### Crystals that contain strontium: minimum direct gaps

This entry collects minimum direct gaps of 17 crystals that contain strontium. We calculated everything with rSCAN, using GPAW. The structures used here were relaxed with PBEsol first. For the mean atomic mass, the formula is all we need, so it isn't a result of the calculations.

| crystal | structure | mean atomic mass (u) | minimum direct gap (eV) |
|---|---|---|---|
| CsSrBr3 | Pnma | 92 | 5.392 |
| SrHfO3 | I4/mcm | 63 | 4.777 |
| SrBrF | P4/nmm | 62 | 5.723 |
| Sr2HfSnO6 | P4/mmm | 57 | 3.856 |
| SrZrTiPbO6 | Pmm2 | 53 | 3.297 |
| SrTi2PbO6 | Imm2 | 49 | 2.607 |
| SrZrO3 | I4/mcm | 45 | 4.333 |
| Sr2TiSnO6 | I4/m | 44 | 3.574 |
| Sr2NbGaO6 | Fm-3m | 43 | 3.824 |
| BaSrTi2O6 | Imm2 | 42 | 2.414 |
| SrHfAl2O6 | P4/mmm | 42 | 3.218 |
| SrTiO3 | cubic perovskite | 37 | 2.649 |
| SrTiO3 | Amm2 | 37 | 2.744 |
| SrZrAl2O6 | P4/mmm | 33 | 2.734 |
| SrCaTi2O6 | Imm2 | 32 | 2.705 |
| SrCaTi2O6 | I-42m | 32 | 2.659 |
| SrCaLi2H6 | P4/mmm | 15 | 2.078 |

On the whole, crystals with a larger minimum direct gap also have a higher mean atomic mass, though not every pair follows this. Compare SrTiO3 (Amm2) with SrTi2PbO6: minimum direct gap is 2.744 eV and 2.607 eV, mean atomic mass is 37 u and 49 u. So SrTiO3 (Amm2) has the larger minimum direct gap but the lower mean atomic mass. Of all crystals in the table, SrBrF has the largest minimum direct gap (5.723 eV) and SrCaLi2H6 the smallest minimum direct gap (2.078 eV).